**Crystals of space group P4/mmm that contain aluminium: Debye temperatures**

Below you'll find Debye temperatures of 12 crystals of space group P4/mmm that contain aluminium, as calculated with PBE in VASP. Mean atomic masses are taken from the formulas rather than calculated.

| crystal | mean atomic mass (u) | elastic Debye temperature (K) |
|---|---|---|
| SrHfAl2O6 | 41.61 | 669.24 |
| Ca2TaAlO6 | 38.41 | 634.56 |
| HfAl | 102.74 | 326.21 |
| TiTaAl5Co | 52.83 | 493.11 |
| SrTiAl2O6 | 28.54 | 764.56 |
| AlNi | 42.84 | 507.51 |
| SrZrAl2O6 | 32.88 | 754.75 |
| TiAlIr2 | 114.82 | 388.24 |
| TiAl2Ag | 52.43 | 434.26 |
| ScAlN2 | 24.99 | 967.99 |
| YAlIn2 | 86.38 | 261.75 |
| Al2CuRh | 55.10 | 433.81 |

The highest Debye temperature in the table belongs to ScAlN2 at 967.99 K, and the lowest to YAlIn2 at 261.75 K. In general, a higher Debye temperature goes with a lower mean atomic mass in this table.

TiAlIr2 goes against this: its Debye temperature is higher than that of YAlIn2 (388.24 K against 261.75 K), yet its mean atomic mass is higher, 114.82 u against 86.38 u. In the series SrTiAl2O6 764.56 K, SrZrAl2O6 754.75 K, SrHfAl2O6 669.24 K, each step down the group decreases the Debye temperature.